This section reports calculated electron mean free path at 300 K, c-axis phonon-limited resistivity at 300 K, Drude plasma energy and volume per atom for 10 crystals that contain aluminium. All values were obtained with r2SCAN as implemented in the unnamed code.

```
crystal  structure  electron mean free path at 300 K (nm)  c-axis phonon-limited resistivity at 300 K (μΩ cm)  Drude plasma energy (eV)  volume per atom (Å³)
Nb2AlC         R3m                                      9                                                  66                     4.849                  14.5
AlRu5        P-62m                                      2                                                  68                     4.351                  13.6
AlNi       WC type                                     23                                                   3                     6.263                  12.2
Al3Cu       I4/mmm                                     15                                                   5                    10.593                  14.7
Al2CuRu     P4/mmm                                     17                                                  11                     5.751                  13.1
AlCu       WC type                                     22                                                   6                     6.079                  13.3
AlCuRh2     P4/mmm                                      7                                                  12                     4.873                  12.9
AlCu5        P-62m                                     24                                                   3                     8.018                  11.8
Al2Cu        P-3m1                                     22                                                   8                     7.706                  14.3
Al3Ni2       P-3m1                                     31                                                   6                     5.376                  13.5
```

The highest Drude plasma energy in the table belongs to Al3Cu (10.593 eV), the lowest to AlRu5 (4.351 eV). In general, the Drude plasma energy is lower where the c-axis phonon-limited resistivity at 300 K is higher, with some exceptions. Not every pair follows the trend, however. Al3Cu has a higher c-axis phonon-limited resistivity at 300 K than AlNi, with 5 μΩ cm compared with 3 μΩ cm, but its Drude plasma energy of 10.593 eV is higher than the 6.263 eV of AlNi. The mean Drude plasma energy is 7.170 eV for the 6 crystals that contain copper and 5.210 eV for all other crystals in the table.